Calculated band gap and volume per atom of crystals that contain magnesium

Below are 10 crystals that contain magnesium with their band gap and volume per atom. All values come from PW91 calculations run in SIESTA.

```
crystal,structure,band gap (eV),volume per atom (Å³)
MgHfHg6,P-6m2,0.0,20.3
MgReBiSb,I4/mmm,0.0,23.5
La6MgPb,Cm,0.0,34.2
Mg3Sb2,Pn-3m,0.2,30.1
MgZn2CdO4,Cm,0.9,13.4
Mg2HgSeS2,Imm2,1.3,26.0
MgZn3O4,Amm2,1.4,12.9
Mg3CdO4,Pm,1.7,13.5
Mg3ZnO4,Amm2,2.4,12.9
MgO,P4_2/mnm,3.2,12.9
```

Crystals that contain oxygen (5 of them) average 13.1 Å³ in volume per atom, compared with 26.8 Å³ for the remaining entries. The volume per atom mostly runs against the band gap. A crystal whose band gap is larger usually has a smaller volume per atom. Mg3Sb2 goes against this tendency. Its band gap is larger than that of MgHfHg6 (0.2 eV against 0.0 eV), yet its volume per atom is larger (30.1 Å³ against 20.3 Å³).